For 11 crystals of three elements we calculated the densities of states near the Fermi level with TPSS, using VASP, and collected the results in the table below. All crystal structures were first relaxed with r2SCAN, and the calculations were then done on those structures. Keep in mind that the mean atomic mass is fixed by the formula alone and is not a calculated result.

| crystal | mean atomic mass (u) | DOS within 0.2 eV of the Fermi level (states/eV per atom) |
|---|---|---|
| SiSn2C (Cm) | 69 | 0.161 |
| KHgBr3 (cubic perovskite) | 96 | 0.161 |
| Zr2SeC (P6_3/mmc) | 68 | 0.199 |
| TaNbS8 (P422) | 53 | 0.205 |
| Ta2CN (C2/m) | 97 | 0.305 |
| Cu5PdSn2 (Pmm2) | 83 | 0.305 |
| ZrNb3N4 (C2/m) | 53 | 0.313 |
| TaNbC2 (P4/mmm) | 74 | 0.333 |
| GaHgTe2 (I4/mcm) | 131 | 0.501 |
| HfTiBr6 (Fm-3m) | 88 | 0.622 |
| CrMoSi2 (P2_1) | 51 | 0.877 |

We see no clear connection between the mean atomic mass and the density of states near the Fermi level of these crystals.